# Electron affinity and maximum atomic spin moment for a set of films with (11-20) faces that contain oxygen

This table contains calculated values of electron affinity and maximum atomic spin moment for 13 films with (11-20) faces that contain oxygen. All calculations were done in VASP using PBEsol.

```
crystal              crystal structure                    film  electron affinity (eV)  max. spin moment of an atom (μB)
TiSbO3(11-20)                      R3m                   5.6 Å                   3.592                               0.3
KMgNiIO6(11-20)                   P312                   5.2 Å                   5.786                               1.0
MgNiO2(11-20)                     R-3m                   4.5 Å                   3.932                               1.1
Mg3Zn5Ni2O10(11-20)                  –  8 Å, Ni at the surface                   5.073                               1.4
NiP2O6(11-20)                    P-31m                   6.7 Å                   6.053                               1.6
ZnCoSO(11-20)                     P3m1                   6.9 Å                   5.100                               2.4
CoAs2O6(11-20)                   P-31m                   9.6 Å                   6.004                               2.6
CaFeSO(11-20)                   P6_3mc                   5.6 Å                   3.912                               3.3
AmRbO2F2(11-20)                   R-3m                   4.2 Å                   3.303                               4.3
KGdO2(11-20)                      R-3m                   3.5 Å                   1.410                               6.8
LaGdO3(11-20)                     P3m1                   3.8 Å                   1.585                               6.8
Gd2O3(11-20)                     P-3m1                   3.7 Å                   1.893                               6.8
Gd2SeO2(11-20)                   P-3m1                   5.8 Å                   2.759                               6.8
```

Crystals with a larger electron affinity mostly have a smaller maximum atomic spin moment. The trend is broken by CoAs2O6(11-20) and TiSbO3(11-20). With 6.004 eV, CoAs2O6(11-20) has a larger electron affinity than TiSbO3(11-20) with 3.592 eV, but the maximum atomic spin moment of CoAs2O6(11-20) (2.6 μB) is larger than that of TiSbO3(11-20) (0.3 μB).